Calculated elastic constant C11 and elastic constant C13 for crystals that contain boron

Below are the elastic constant C11 and elastic constant C13 of 12 crystals that contain boron. Each value comes from a SevenNet-0 calculation carried out in SevenNet.

| crystal | C11 (GPa) | C13 (GPa) |
|---|---|---|
| GaInBAs3 (P3m1) | 88 | 44.25 |
| Ba3Mg2HgB3O9F3 (R3) | 101 | 45.85 |
| AlB2AsP2 (I-4m2) | 171 | 87.88 |
| ScAl4BN6 (P3m1) | 210 | 132.57 |
| Nb2B (CdI2 type) | 211 | 108.73 |
| SmB5P (P4mm) | 256 | 26.29 |
| ZrHfB2 (P4/mmm) | 258 | 54.36 |
| TiMoB2 (I4_1md) | 367 | 194.02 |
| MoB2 (P6/mmm) | 459 | 230.41 |
| TiB2 (P6/mmm) | 464 | 151.22 |
| TaB2 (P6_3/mmc) | 478 | 192.70 |
| AlB4N5 (R3m) | 649 | 155.86 |

The elastic constant C11 and the elastic constant C13 largely go together: a higher elastic constant C11 usually comes with a higher elastic constant C13. Not every pair fits, however. Compared with AlB2AsP2, SmB5P has the higher elastic constant C11, 256 GPa against 171 GPa, and still its elastic constant C13 of 26.29 GPa is lower than the 87.88 GPa of AlB2AsP2. At 230.41 GPa, the elastic constant C13 of MoB2 is the highest in the table. At the other end stands SmB5P, whose elastic constant C13 of 26.29 GPa is the lowest.